The table lists 9 point defects in crystals that contain rhodium with their density of states near the Fermi level and defect formation energy. I calculated all values with r2SCAN in VASP.

\begin{tabular}{lrrrr}
\hline
crystal & crystal structure & defect & DOS within 0.4 eV of the Fermi level (states/eV per atom) & defect formation energy (eV) \\
\hline
Pd2Rh & CdI2 type & Rh-on-Pd antisite, cell of 27 atoms & 1.6 & -0.101 \\
PtRh & R-3m & Rh-on-Pt antisite, cell of 32 atoms & 1.5 & -0.087 \\
Zr2Rh & I4/mcm & Zr-on-Rh antisite, cell of 24 atoms & 1.2 & 3.978 \\
Al3Rh2Ru & P4/mmm & Ru-on-Al antisite (14-fold site), cell of 24 atoms & 0.4 & 3.266 \\
ThRhSi3 & I4mm & Th interstitial, cell of 26 atoms & 0.4 & 7.145 \\
LaLuRh6B4 & P6/mmm & Rh vacancy, cell of 35 atoms & 0.4 & 2.754 \\
LaRhSi3 & I4mm & Si interstitial, cell of 26 atoms & 0.3 & 2.589 \\
Al4NiRhRu2 & Pmm2 & Rh vacancy, cell of 31 atoms & 0.3 & 2.695 \\
LiRh2Si2 & P4/mbm & Li-on-Si antisite, cell of 30 atoms & 0.2 & -0.219 \\
\hline
\end{tabular}

The defect formation energy does not follow the density of states near the Fermi level in any clear way here. For density of states near the Fermi level, the range runs from 0.2 states/eV per atom for the Li-on-Si antisite in LiRh2Si2 up to 1.6 states/eV per atom for the Rh-on-Pd antisite in Pd2Rh. The defects are neutral, and their energies are for atoms exchanged with the pure elements.